We calculated the volume per atom, formation energy and band gap of 9 crystals of space group R-3m that contain iodine with r2SCAN, running the calculations in VASP. The table gathers the results. The mean atomic mass in the table is not a result of the calculations. It follows directly from the chemical formula.

```
crystal   volume per atom (Å³)  formation energy (eV/atom)  mean atomic mass (u)  band gap (eV)
Pb2IN                   25.983                        0.05                   139          0.000
Li4IN                   15.511                       -0.80                    28          2.166
Sr2IN                   27.134                       -1.38                    79          2.256
Ca2PI                   29.845                       -1.69                    60          1.984
KNaI2                   38.814                       -1.70                    79          4.455
RbICl2                  33.624                       -1.30                    71          2.415
Cu2H3IO3                11.911                       -0.76                    34          0.000
CsICl2                  36.111                       -1.37                    83          2.557
KICl2                   32.340                       -1.25                    59          2.418
```

In KICl2 2.418 eV, RbICl2 2.415 eV, CsICl2 2.557 eV, a single element moves down its group at each step, yet the band gap goes up at some steps and down at others. In this table, band gap and volume per atom tend to move in the same direction, with a larger band gap in most cases pairing with a larger volume per atom. Li4IN and Pb2IN run against this tendency. Li4IN has the larger band gap of the two (2.166 eV and 0.000 eV), while its volume per atom is smaller (15.511 Å³ and 25.983 Å³).